# Computed elastic constant C33 and elastic constant C12 for crystals of space group I-4m2

With PBEsol in SIESTA, the elastic constant C33 and elastic constant C12 were calculated for 6 crystals of space group I-4m2, and the table collects the results.

| crystal | C33 (GPa) | C12 (GPa) |
|---|---|---|
| In2BSb3 | 88.12 | 38 |
| AlGa2As3 | 107.86 | 27 |
| AlIn2Sb3 | 66.97 | 22 |
| HfNbO4 | 145.72 | 222 |
| NiCu2Ag | 200.66 | 154 |
| Al2GaP3 | 127.08 | 33 |

The elastic constant C12 and the elastic constant C33 tend to increase together across the table. A counterexample is In2BSb3, whose elastic constant C12 of 38 GPa is higher than the 27 GPa of AlGa2As3, while its elastic constant C33, 88.12 GPa, is lower than the 107.86 GPa found for AlGa2As3.